Crystals of space group P-3c1 compared by formation energy and lattice parameter a

Here we compare 12 crystals of space group P-3c1 by their formation energy and lattice parameter a. All values come from calculations with PBE+U in VASP 6.6.1.

| crystal | formation energy (eV/atom) | a (Å) |
|---|---|---|
| Ba2PrMn3O9 | -2.60 | 5.62 |
| Nb2Mn2Cd2O9 | -2.34 | 5.54 |
| Ta2Cd2Ni2O9 | -2.27 | 5.34 |
| Ta2V2Zn2O9 | -2.61 | 5.28 |
| Mn2Ni2W2O9 | -1.76 | 5.27 |
| Nb2Fe2Hg2O9 | -1.96 | 5.26 |
| Co4Sb2O9 | -1.60 | 5.26 |
| Nb2Fe2Ni2O9 | -2.16 | 5.24 |
| Mg2Nb2Co2O9 | -2.61 | 5.23 |
| Fe4W2O9 | -1.61 | 5.20 |
| MgNi2Ge2O8 | -1.69 | 5.20 |
| Mg2Ta2Ni2O9 | -2.75 | 5.19 |

Of all entries, Ba2PrMn3O9 has the largest lattice parameter a, at 5.62 Å, and Mg2Ta2Ni2O9 the smallest lattice parameter a, at 5.19 Å. The lattice parameter a does not follow the formation energy in any clear way here. On average, the lattice parameter a is 5.48 Å for the 3 crystals that contain manganese and 5.24 Å for the rest.